**Crystals that contain cadmium: effective hole mass and effective electron mass**

I calculated the effective hole mass and effective electron mass of 14 crystals that contain cadmium with PBE in VASP 6.6.1, and the table below lists the results.

```
crystal        structure  hole mass (mₑ)  electron mass (mₑ)
Sc2Zn2CdO6           R3m            0.89               0.365
CaZnCd2O4           P3m1            1.02               0.191
CaZnCd2O4             Pm            0.51               0.180
Mg2ZnCdTe4            Pm            0.31               0.130
Zn3Cd3Se2S4         P3m1            0.40               0.112
Zn2Cd2HgS5           R3m            0.31               0.103
MgZn2CdTe3Se          Pm            0.49               0.098
Zn3CdTe3S             Pm            0.22               0.091
Cd7HgSe2S6            Cm            0.23               0.082
Zn2CdTe3              Cm            0.18               0.071
Mg2ZnCd4HgTe8       Imm2            0.16               0.060
Cd6TeSe4S             Cm            0.19               0.060
ZnCd2Te2Se          Imm2            0.13               0.055
Cd4Te3S            P-43m            0.14               0.055
```

CaZnCd2O4 (P3m1) has the largest effective hole mass in the table (1.02 mₑ), and ZnCd2Te2Se has the smallest effective hole mass (0.13 mₑ). Crystals with a larger effective electron mass mostly have a larger effective hole mass as well, though not in every case.

Compare Mg2ZnCdTe4 and MgZn2CdTe3Se. The effective electron mass of Mg2ZnCdTe4 is larger (0.130 mₑ against 0.098 mₑ), and still its effective hole mass is smaller (0.31 mₑ against 0.49 mₑ). I split the table: the 3 crystals that contain oxygen average 0.81 mₑ in effective hole mass, the remaining ones 0.25 mₑ. These calculations don't tell me whether all of these crystals can actually be made. Some exist only on paper.